Table 1 gives calculated values of maximum atomic spin moment, volume per atom and formation energy for 7 crystals that contain aluminium. The calculations used PBE+U and were run in VASP. The column of mean atomic masses is derived from the formulas, not from the calculations.

```
crystal	structure	max. spin moment of an atom (μB)	mean atomic mass (u)	volume per atom (Å³)	formation energy (eV/atom)
Gd2Al7Ga3	P6_322	7.0	59.4	19.0	-0.25
EuAl9Fe3	C2/m	6.7	43.3	15.5	-0.31
Gd3Al2Ge2	Cmcm	7.0	95.9	23.1	-0.55
Eu3Al2P4	C2/c	6.7	70.4	24.5	-1.02
Cr3AlAg4O8	C2/m	3.0	46.4	11.6	-1.72
NaCrAlO4	P2_13	1.9	23.7	16.1	-2.47
SrAlNiO4	C2	2.0	33.9	14.4	-2.48
```

Gd2Al7Ga3 shows the highest formation energy in the table, with -0.25 eV/atom. SrAlNiO4 lies at the other end, with -2.48 eV/atom. The data show a tendency for the maximum atomic spin moment and the formation energy to move together. A crystal with a larger maximum atomic spin moment mostly has a higher formation energy. The trend does not hold for Gd3Al2Ge2 relative to EuAl9Fe3. The maximum atomic spin moment is larger for Gd3Al2Ge2 (7.0 μB) than for EuAl9Fe3 (6.7 μB). The formation energy of Gd3Al2Ge2 (-0.55 eV/atom) is nonetheless lower than that of EuAl9Fe3 (-0.31 eV/atom). Averaged over the 3 crystals that contain oxygen, the formation energy is -2.22 eV/atom. For the rest of the table the mean is -0.53 eV/atom.